Calculated minimum optical phonon frequency, maximum zone-centre phonon frequency without LO shift, degree of spin polarisation near the Fermi level and density, crystals that contain tantalum

The minimum optical phonon frequency, maximum zone-centre phonon frequency without LO shift, degree of spin polarisation near the Fermi level and density given here for 6 crystals that contain tantalum came from PBE calculations run in the unnamed code.

| crystal | structure | min. optical phonon at Γ (cm⁻¹) | max. phonon at Γ, no LO shift (cm⁻¹) | degree of spin polarisation (%) | density (g/cm³) |
|---|---|---|---|---|---|
| TaVO4 | Cmmm | 69 | 693.56 | 95.05 | 7.275 |
| TiTaO4 | P-4m2 | -168 | 674.05 | 83.68 | 7.700 |
| TaCrC2 | P4/mmm | 164 | 637.82 | 44.47 | 10.341 |
| Ba2TiTaO6 | P4/mmm | 94 | 583.78 | 5.05 | 7.343 |
| Ta2MnFe | P4/mmm | 98 | 265.14 | 58.33 | 13.676 |
| ScTaCo2 | P4/mmm | 116 | 256.82 | 32.34 | 9.459 |

In most pairs of crystals, the one with the higher maximum zone-centre phonon frequency without LO shift also had the higher degree of spin polarisation near the Fermi level. TaCrC2 and Ta2MnFe did not fit this. The maximum zone-centre phonon frequency without LO shift of TaCrC2 was higher (637.82 cm⁻¹ against 265.14 cm⁻¹), but its degree of spin polarisation near the Fermi level, 44.47 %, was lower than the 58.33 % of Ta2MnFe. The degree of spin polarisation near the Fermi level was highest for TaVO4 and lowest for Ba2TiTaO6, with values of 95.05 % and 5.05 %. Imaginary phonon frequencies were listed in the table as negative numbers. Where one appeared, the structure was not stable in the form given.